# A comparison of densities of states near the Fermi level among crystals of three elements

The table below lists the densities of states near the Fermi level of 10 crystals of three elements, calculated with PBEsol in Quantum ESPRESSO 7.5. The atomic positions and cell shapes had already been relaxed with PBE, not with the method used for these calculations. The mean atomic mass is not a calculated result. It follows directly from the chemical formula.

```
crystal   structure  DOS within 0.2 eV of the Fermi level (states/eV per atom)  mean atomic mass (u)
TaWO4          Cmmm                                                       0.44                 71.46
AlNi3C        Pm-3m                                                       0.43                 43.01
Li3AuI4      I4/mmm                                                       0.09                 90.67
LiAgH3          R3c                                                       0.11                 23.57
BaIr2B2      I4/mmm                                                       0.26                108.68
Ni4Si3Ge         R3                                                       0.36                 48.96
Be3CuO4        Amm2                                                       0.32                 19.32
Pd8PI           P-4                                                       0.47                100.92
SrRu2As2     I4/mmm                                                       0.37                 87.92
ZrHfN2        P-6m2                                                       0.28                 74.43
```

The highest density of states near the Fermi level in the table, 0.47 states/eV per atom, is found for Pd8PI. At the other end, Li3AuI4 has the lowest density of states near the Fermi level, 0.09 states/eV per atom. Across the table, the density of states near the Fermi level does not follow the mean atomic mass in any obvious way.